# Table of formation energies for crystals of space group Pmmm

The table lists the formation energies of 7 crystals of space group Pmmm, calculated with PBE in VASP. Mean atomic mass: computed from the formula, independent of the calculations.

| crystal | formation energy (eV/atom) | mean atomic mass (u) |
|---|---|---|
| HfVN2 | −1.363 | 64.36 |
| Co3NiSi8 | −0.465 | 38.35 |
| MnZnPd2 | −0.394 | 83.29 |
| Al7NiCu4 | −0.146 | 41.81 |
| MnFeCoPt | −0.103 | 91.20 |
| Ga2Fe3Ag3 | 0.153 | 78.82 |
| SiGeSn2Te8 | 0.186 | 113.24 |

Extremes of formation energy: maximum 0.186 eV/atom (SiGeSn2Te8), minimum −1.363 eV/atom (HfVN2). A higher mean atomic mass mostly goes with a higher formation energy in these crystals. A deviation: HfVN2 has mean atomic mass 64.36 u and formation energy −1.363 eV/atom, while Co3NiSi8 has mean atomic mass 38.35 u and formation energy −0.465 eV/atom. Although the mean atomic mass of HfVN2 is higher, its formation energy is lower.